Calculated ionisation energy, electron affinity and band gap for films with (11-20) faces

The table lists ionisation energy, electron affinity and band gap for 12 films with (11-20) faces. All values were calculated with PBEsol in GPAW. Before these calculations, the crystal structures had been relaxed with another method, PBE.

```
crystal,crystal structure,film,ionisation energy (eV),electron affinity (eV),band gap (eV)
GaInBiAs(11-20),R3m,6.7 Å,4.4,4.19,0.2
Mg4SiGe(11-20),R-3m,9.0 Å,3.9,3.45,0.4
InBP2(11-20),R3m,7.4 Å,5.0,4.47,0.6
GeSn2Te2Se(11-20),P3m1,8.7 Å,4.7,3.92,0.8
GeSn(11-20),R-3m,"6.6 Å, H-capped",4.6,3.79,0.8
MnCdSe2(11-20),R3m,4.3 Å,4.9,4.05,0.8
GaIn2SbP2(11-20),P3m1,8.5 Å,4.8,3.86,1.0
CaGa2As2(11-20),R-3m,4.0 Å,4.1,3.07,1.0
GaInSb2(11-20),P3m1,4.5 Å,5.1,3.78,1.3
Ga2AsP(11-20),P3m1,7.9 Å,5.3,3.77,1.6
Si5Sn(11-20),P3m1,"4.0 Å, H-capped",5.1,3.10,2.0
GaAl3N4(11-20),P3m1,6.3 Å,5.9,3.44,2.4
```

The largest band gap belongs to GaAl3N4(11-20) (2.4 eV). The smallest band gap belongs to GaInBiAs(11-20) (0.2 eV). Crystals with a higher ionisation energy mostly have a larger band gap as well. The trend is not strict. InBP2(11-20) goes against this. Its ionisation energy is higher than that of CaGa2As2(11-20), 5.0 eV against 4.1 eV. Yet its band gap is smaller: 0.6 eV against 1.0 eV.